Calculations with HSE12s in the unnamed code gave the band gaps of 7 crystals that contain cadmium. The table shows the results. The crystal structures had been relaxed with HSE06 before these calculations. The formula alone gives the mean atomic mass. No calculation is needed for it.

```
crystal	structure	mean atomic mass (u)	band gap (eV)
ZrCdO3	R-3	50	5.0
ZnCd2Hg2S5	Cm	85	1.6
MgCd4Te4Se	R3m	106	1.4
BeCd4Te4Se	R3m	105	1.4
ZnCd4Te4Se	R3m	110	1.3
MnCd4Te4Se	R3m	109	1.2
Cd4HgTe4Se	R3m	124	0.8
```

In this table, the band gap of ZrCdO3 is the largest, at 5.0 eV. That of Cd4HgTe4Se is the smallest, at 0.8 eV. The mean atomic mass and the band gap tend to move in opposite directions. A higher mean atomic mass usually goes with a smaller band gap. ZnCd4Te4Se and MnCd4Te4Se go against this trend. ZnCd4Te4Se has the higher mean atomic mass of the two, 110 u against 109 u. Yet its band gap is larger: 1.3 eV against 1.2 eV.